Computed maximum atomic orbital moment, band gap and net spin moment per atom for crystals of three elements

Each row of the table is one of 14 crystals of three elements, and the columns give the maximum atomic orbital moment, band gap and net spin moment per atom. These values were obtained by calculation with PBEsol+SOC in VASP 6.6.1. Before these calculations, the crystal structures had been relaxed with a different method, HSE06.

\begin{tabular}{lrrrr}
\hline
crystal & structure & max. orbital moment of an atom (μB) & band gap (eV) & net moment per atom (μB) \\
\hline
MgVO3 & Cmcm & 0.013 & 0.862 & 0.2 \\
ZrCoO3 & R-3 & 0.162 & 0.000 & 0.6 \\
ZrNiO3 & R-3 & 0.158 & 1.028 & 0.4 \\
CoSnO3 & R-3 & 0.168 & 0.000 & 0.6 \\
BaReF6 & R-3m & 0.120 & 1.254 & 0.4 \\
RePbF6 & R-3m & 0.125 & 0.920 & 0.4 \\
Mg4VO5 & I4/m & 0.031 & 0.394 & 0.3 \\
Sr3NiO4 & Pm-3m & 0.284 & 0.000 & 0.2 \\
BiFeO3 & R3c & 0.026 & 0.814 & 0.0 \\
SrCrO2 & P4/mmm & 0.033 & 0.000 & 0.0 \\
VSnO4 & Cmmm & 0.031 & 0.000 & 0.2 \\
CaReF6 & R-3m & 0.109 & 1.178 & 0.4 \\
CuWO4 & P2/c & 0.048 & 0.000 & 0.2 \\
SrReF6 & R-3m & 0.112 & 1.218 & 0.4 \\
\hline
\end{tabular}

There is a tendency here, though not a strict law. A larger net spin moment per atom generally goes with a larger maximum atomic orbital moment. Not every pair follows this rule. CaReF6 has a larger net spin moment per atom than Sr3NiO4 (0.4 μB against 0.2 μB), yet its maximum atomic orbital moment is smaller: 0.109 μB against 0.284 μB.

Scanning the maximum atomic orbital moment column, you will find the largest value for Sr3NiO4, at 0.284 μB, and the smallest for MgVO3, at 0.013 μB. In CaReF6 0.109 μB, SrReF6 0.112 μB, BaReF6 0.120 μB, a single element is replaced by the next one down its group each time, and the maximum atomic orbital moment goes up with each replacement. The 3 crystals that contain vanadium have a mean maximum atomic orbital moment of 0.025 μB. For the others the mean is 0.122 μB.